# Crystals that contain aluminium: maximum zone-centre phonon frequency without LO shift and minimum optical phonon frequency

Listed are 8 crystals that contain aluminium and their maximum zone-centre phonon frequency without LO shift and minimum optical phonon frequency. The calculations used PBEsol and were carried out in VASP 6.6.1. Unlike the other columns, the mean atomic mass needs no calculation. The formula fixes it.

```
crystal      structure  mean atomic mass (u)  max. phonon at Γ, no LO shift (cm⁻¹)  min. optical phonon at Γ (cm⁻¹)
Zr3Al3Cu2Pd      P-62m                  65.3                                 348.3                           131.17
Al5SbAs4         I-4m2                  55.6                                 373.5                            57.07
Al2Ru           I4/mmm                  51.7                                 448.8                           252.73
Al3SbP2           P3m1                  44.1                                 429.4                            58.38
YSc2Al2N5         R-3m                  30.3                                 701.2                            96.45
Sc2AlGaO6           Cm                  28.3                                 759.7                            42.89
Sc5AlN6            R32                  28.0                                 659.9                            54.63
MgZrAl2O6         Imm2                  26.5                                 760.0                          −108.83
```

At one end of the maximum zone-centre phonon frequency without LO shift column stands MgZrAl2O6 with 760.0 cm⁻¹. At the other end stands Zr3Al3Cu2Pd with 348.3 cm⁻¹. As a rule here, the maximum zone-centre phonon frequency without LO shift is lower in crystals whose mean atomic mass is higher. Al2Ru and Al3SbP2 go against this. Although Al2Ru has the higher mean atomic mass of the two (51.7 u and 44.1 u), its maximum zone-centre phonon frequency without LO shift of 448.8 cm⁻¹ is higher than the 429.4 cm⁻¹ of Al3SbP2. Negative values in the table are imaginary frequencies, written with a minus sign. Where one appears, the structure is not stable as given.